**Overview of shear modulus, transverse speed of sound and maximum zone-centre phonon frequency without LO shift in crystals that contain sulfur**

The table below lists the shear modulus, transverse speed of sound and maximum zone-centre phonon frequency without LO shift of 10 crystals that contain sulfur, all calculated with PBE+D3(BJ) in VASP 6.6.1.

```
crystal	shear modulus (GPa)	transverse speed of sound (km/s)	max. phonon at Γ, no LO shift (cm⁻¹)
Hg3SeS2 (C2)	14.18	1.299	318.1
MgS (zinc blende)	18.55	2.968	343.3
ZnHgS2 (P3m1)	20.83	1.850	325.1
MgHgS2 (P3m1)	15.25	1.748	334.7
Ga4Te2SeS (Pm)	17.36	1.852	306.6
SnS2 (Fd-3m)	28.08	2.532	316.0
Ga4Te2SeS (Cm)	17.40	1.853	308.8
CdS (wurtzite)	15.71	1.816	294.8
In4SeS3 (P1)	19.71	1.891	286.1
BeSnS2 (Cm)	18.52	2.139	562.2
```

If you sort by transverse speed of sound, MgS comes out on top with 2.968 km/s, while Hg3SeS2 sits at the bottom with 1.299 km/s. As a rule of thumb for this set, the higher the transverse speed of sound, the higher the shear modulus, with some exceptions. One exception is BeSnS2. Its transverse speed of sound is higher than that of ZnHgS2 (2.139 km/s against 1.850 km/s), yet its shear modulus is lower (18.52 GPa against 20.83 GPa). If you split the table, the 3 crystals that contain mercury come to a mean transverse speed of sound of 1.632 km/s, compared with 2.150 km/s for the rest.